Surface energy, density of states near the Fermi level, work function and mean nearest-neighbour distance across films that contain carbon

The table below lists the surface energy, density of states near the Fermi level, work function and mean nearest-neighbour distance of 15 films that contain carbon, all calculated with PBEsol in GPAW 26.7.0.

| crystal | crystal structure | film | surface energy (J/m²) | DOS within 0.2 eV of the Fermi level (states/eV per atom) | work function (eV) | mean nearest-neighbour distance (Å) |
|---|---|---|---|---|---|---|
| Ge5C(11-20) | P3m1 | 5.7 Å | 0.552 | 0.36 | 4.617 | 2.2089 |
| LiMoC2(11-20) | R-3m | 7.7 Å | 0.750 | 0.27 | 4.772 | 1.9497 |
| Si3Ge4C(010) | Cm | 7.5 Å | 0.879 | 0.13 | 4.552 | 2.1571 |
| LaC2(001) | I4/mmm | 6.5 Å | 0.882 | 0.32 | 4.127 | 1.6910 |
| Si2C(001) | Fd-3m | 10.1 Å | 0.970 | 0.36 | 4.052 | 2.0063 |
| SnGeSiC(11-20) | R3m | 9.3 Å | 1.186 | 0.27 | 4.540 | 2.0586 |
| Y2C(10-11) | R-3m | 15.2 Å | 1.268 | 0.95 | 2.736 | 2.3911 |
| Si3GeC2(100) | Imm2 | 4.7 Å | 1.839 | 0.54 | 5.206 | 1.9539 |
| TaNbCS(010) | Imm2 | 6.3 Å | 2.532 | 0.60 | 4.653 | 2.2186 |
| LuNi2B2C(100) | I4/mmm | 6.9 Å | 2.573 | 0.50 | 4.387 | 1.8143 |
| Sc3CoC4(010) | Immm | 10.7 Å | 2.648 | 0.53 | 3.947 | 1.8181 |
| Ti2CO(10-10) | R-3m | 5.2 Å | 3.150 | 0.61 | 4.067 | 1.9563 |
| TiNbC2(11-20) | R-3m | 6.2 Å | 3.732 | 0.56 | 3.969 | 2.0737 |
| TaC(110) | rock salt | 4.7 Å | 3.777 | 0.68 | 4.257 | 2.1697 |
| ScHf2C3(10-10) | P-3m1 | 5.7 Å | 3.938 | 0.77 | 3.883 | 2.1145 |

Of all the crystals here, Si3Ge4C(010) has the lowest density of states near the Fermi level, 0.13 states/eV per atom, and Y2C(10-11) the highest, 0.95 states/eV per atom. On the whole, surface energy goes up with density of states near the Fermi level: where the density of states near the Fermi level is higher, the surface energy tends to be higher too. Compare Y2C(10-11) and TiNbC2(11-20): Y2C(10-11) has a density of states near the Fermi level of 0.95 states/eV per atom and TiNbC2(11-20) one of 0.56 states/eV per atom, so Y2C(10-11) has the higher density of states near the Fermi level. Its surface energy is lower, though: 1.268 J/m² for Y2C(10-11), 3.732 J/m² for TiNbC2(11-20).